For 14 crystals that contain indium I computed the band gaps using PBEsol as implemented in Quantum ESPRESSO 7.5. The values are collected below. I used structures relaxed with PBE as input for these calculations. The column with mean atomic mass is taken from the formula, not from any calculation.

```
crystal     structure  mean atomic mass (u)  band gap (eV)
AlIn4Sb5          R3m                109.51          0.000
AlInAsP          Pmm2                 61.92          0.787
GaInSbAs          R3m                 95.31          0.000
GaIn2P3          P3m1                 65.38          0.355
InNi2Sb          Pmma                 88.49          0.000
GaInP2           P3m1                 61.62          0.416
InPd5P         P4/mmm                 96.84          0.000
Y2Sc2InN5         R3m                 45.26          0.560
GaInN2           P3m1                 53.14          0.160
ScAlGaInO6         R3                 35.25          3.040
GaInAs2          P3m1                 83.60          0.000
GaInSb2          P3m1                107.02          0.000
YAl2InN4         Cmmm                 39.21          0.753
In2O3            Pbcn                 55.53          0.664
```

- Along GaInN2 0.160 eV, GaInP2 0.416 eV, GaInAs2 0.000 eV, GaInSb2 0.000 eV I see no steady trend in the band gap.
- Crystals with a higher mean atomic mass mostly have a smaller band gap, though not without exceptions.
- Compare AlInAsP with Y2Sc2InN5: the first has the higher mean atomic mass (61.92 u against 45.26 u) and still the larger band gap (0.787 eV against 0.560 eV).
- The 4 crystals that contain aluminium have a mean band gap of 1.145 eV, the others one of 0.215 eV.